A comparison of crystals that contain cobalt by volume per atom, density of states near the Fermi level and formation energy

The table below lists the volume per atom, density of states near the Fermi level and formation energy of 14 crystals that contain cobalt, all of which I calculated with PBEsol in the unnamed plane-wave code.

\begin{tabular}{lrrrr}
\hline
crystal & structure & volume per atom (Å³) & DOS within 0.2 eV of the Fermi level (states/eV per atom) & formation energy (eV/atom) \\
\hline
TaCo3 & Cu3Au type & 11.561 & 1.0 & -0.28 \\
Co3Pt & Cu3Au type & 11.748 & 1.2 & -0.04 \\
ZrCoSi2Ge2 & C2 & 14.996 & 0.6 & -0.19 \\
Co2Ni2Cu & R-3m & 10.570 & 1.1 & 0.05 \\
SrCo2O3 & Cmmm & 12.641 & 0.9 & -1.45 \\
Co3Cu3Sb2 & P4mm & 13.091 & 0.9 & 0.10 \\
Ti2Co & I4/mmm & 13.741 & 0.9 & -0.31 \\
CoCu2Ag & P2 & 12.544 & 0.8 & 0.26 \\
Co3W3Si2GeSn & Pm & 14.340 & 0.6 & -0.04 \\
Al5CoNi & R3m & 13.806 & 0.5 & -0.20 \\
Co3IrRu2 & P-3m1 & 12.245 & 1.1 & 0.14 \\
ThCo2H2 & P6/mmm & 10.797 & 0.7 & -0.31 \\
CoAgGe2 & Pmn2\_1 & 15.167 & 0.4 & 0.05 \\
Fe2CoNi2 & R-3m & 10.702 & 1.2 & 0.03 \\
\hline
\end{tabular}

Of all the crystals in the table, CoAgGe2 has the largest volume per atom (15.167 Å³) and Co2Ni2Cu the smallest (10.570 Å³). As far as I can see, the density of states near the Fermi level tends to be lower where the volume per atom is larger, with some exceptions. For SrCo2O3 and ThCo2H2, the relation is reversed. The volume per atom of SrCo2O3 is larger (12.641 Å³ against 10.797 Å³), but its density of states near the Fermi level is higher (0.9 states/eV per atom against 0.7 states/eV per atom).